Point defects in crystals that contain vanadium: maximum atomic spin moment and maximum gap near the Fermi level

The table below lists the maximum atomic spin moment and maximum gap near the Fermi level of 13 point defects in crystals that contain vanadium, all calculated with r2SCAN in VASP. Note for beginners: the structures were not relaxed with the same method. That step was done beforehand with PBEsol.

```
crystal	crystal structure	defect	max. spin moment of an atom (μB)	max. gap near the Fermi level (eV)
YVO4	I4_1/amd	Ti-doped, cell of 36 atoms	0.174	3.199
V2AuSbO7	C2	16.7% Ti	0.208	0.824
V2Pb3O8	C2	Bi-doped, cell of 26 atoms	0.291	2.726
CaV2O6	C2/m	W-doped, cell of 27 atoms	0.335	3.031
Li3VO4	Pmn2_1	Cu interstitial, cell of 33 atoms	0.433	1.846
LuVS4	I4_1/amd	Mo-doped, cell of 36 atoms	0.475	0.641
Li2VCuS4	P-42m	Mo-doped, cell of 32 atoms	0.683	1.170
TaVO5	P4/nmm	V vacancy, cell of 27 atoms	0.964	0.517
VO2	Pnma	N-doped, cell of 24 atoms	1.076	0.929
VPbO3	P4mm	H-doped, cell of 30 atoms	1.749	0.898
HfTi2VO8	P2/m	O vacancy (next to 2 Ti and 1 V), cell of 23 atoms	1.762	1.571
Mg2VBr6	P-31m	Cd-doped, cell of 27 atoms	2.643	1.952
RbVF3	cubic perovskite	W-doped, cell of 40 atoms	2.677	1.669
```

Of the crystals in the table, Ti-doped YVO4 has the largest maximum gap near the Fermi level, at 3.199 eV, and the V vacancy in TaVO5 has the smallest, at 0.517 eV. Knowing the maximum gap near the Fermi level of a crystal in this table tells us little about its maximum atomic spin moment.